## Crystals that contain potassium: effective electron mass and band gap

We used GPAW with GLLB-SC to calculate the effective electron mass and band gap of 11 crystals that contain potassium. The table shows the values. Structural relaxation had been done with PBE before these calculations. Mean atomic masses are taken from the formulas, not from the calculations.

| crystal | electron mass (mₑ) | mean atomic mass (u) | band gap (eV) |
|---|---|---|---|
| K2AgBi (Cmcm) | 0.212 | 98.76 | 2.008 |
| K2CuBiBr6 (Fm-3m) | 0.284 | 83.01 | 1.879 |
| K2AlAgCl6 (Fm-3m) | 0.354 | 42.57 | 4.438 |
| K4BeAsP (R3m) | 0.364 | 38.76 | 3.207 |
| KScSn2O6 (Pmm2) | 0.371 | 41.75 | 3.611 |
| K6ZnTe4 (P6_3mc) | 0.391 | 73.67 | 3.780 |
| KCdCO3F (P-6m2) | 0.495 | 32.93 | 4.183 |
| K2PtBr6 (Fm-3m) | 0.557 | 83.63 | 2.199 |
| K2NaAlF6 (Fm-3m) | 0.612 | 24.22 | 12.768 |
| KCaCO3F (P-6m2) | 0.648 | 22.60 | 8.747 |
| Cs2KInF6 (Fm-3m) | 0.824 | 53.37 | 9.866 |

Where the band gap is larger, the effective electron mass is usually larger too. Compare K2AlAgCl6 and K2PtBr6. The band gap is 4.438 eV for K2AlAgCl6 and 2.199 eV for K2PtBr6. The effective electron mass of K2AlAgCl6, 0.354 mₑ, is nevertheless smaller than that of K2PtBr6, 0.557 mₑ. The effective electron mass is largest for Cs2KInF6 and smallest for K2AgBi.